The following table gives calculated values for 7 films with (010) faces. The surface energy and density of states near the Fermi level were computed with PBEsol, and all runs were performed with VASP 6.6.1.

```json
[
  {"crystal": "Ta2NbWMo2(010)", "crystal structure": "Cmm2", "film": "6.9 Å", "surface energy (J/m²)": 2.936, "DOS within 0.2 eV of the Fermi level (states/eV per atom)": 0.95},
  {"crystal": "TaNb(010)", "crystal structure": "Cmmm", "film": "18.5 Å", "surface energy (J/m²)": 2.436, "DOS within 0.2 eV of the Fermi level (states/eV per atom)": 1.34},
  {"crystal": "Mo2Si3Ge(010)", "crystal structure": "Amm2", "film": "6.8 Å", "surface energy (J/m²)": 2.274, "DOS within 0.2 eV of the Fermi level (states/eV per atom)": 0.62},
  {"crystal": "TiSi(010)", "crystal structure": "Pnma", "film": "3.6 Å", "surface energy (J/m²)": 2.211, "DOS within 0.2 eV of the Fermi level (states/eV per atom)": 0.88},
  {"crystal": "PdPtSiGe(010)", "crystal structure": "P2_1/m", "film": "5.4 Å", "surface energy (J/m²)": 1.478, "DOS within 0.2 eV of the Fermi level (states/eV per atom)": 0.47},
  {"crystal": "Na6ZnGe2(010)", "crystal structure": "C2/m", "film": "10.4 Å", "surface energy (J/m²)": 0.439, "DOS within 0.2 eV of the Fermi level (states/eV per atom)": 0.21},
  {"crystal": "InCd3(010)", "crystal structure": "Immm", "film": "8.3 Å", "surface energy (J/m²)": 0.341, "DOS within 0.2 eV of the Fermi level (states/eV per atom)": 0.35}
]
```

Crystals with a higher surface energy tend to have a higher density of states near the Fermi level as well, although the relation is not strict. The comparison of Ta2NbWMo2(010) with TaNb(010) runs against this tendency. Although the surface energy of Ta2NbWMo2(010) is higher, at 2.936 J/m² compared with 2.436 J/m², its density of states near the Fermi level of 0.95 states/eV per atom is lower than the 1.34 states/eV per atom of TaNb(010). Of the crystals in the table, Ta2NbWMo2(010) has the highest surface energy, at 2.936 J/m², and InCd3(010) the lowest, at 0.341 J/m².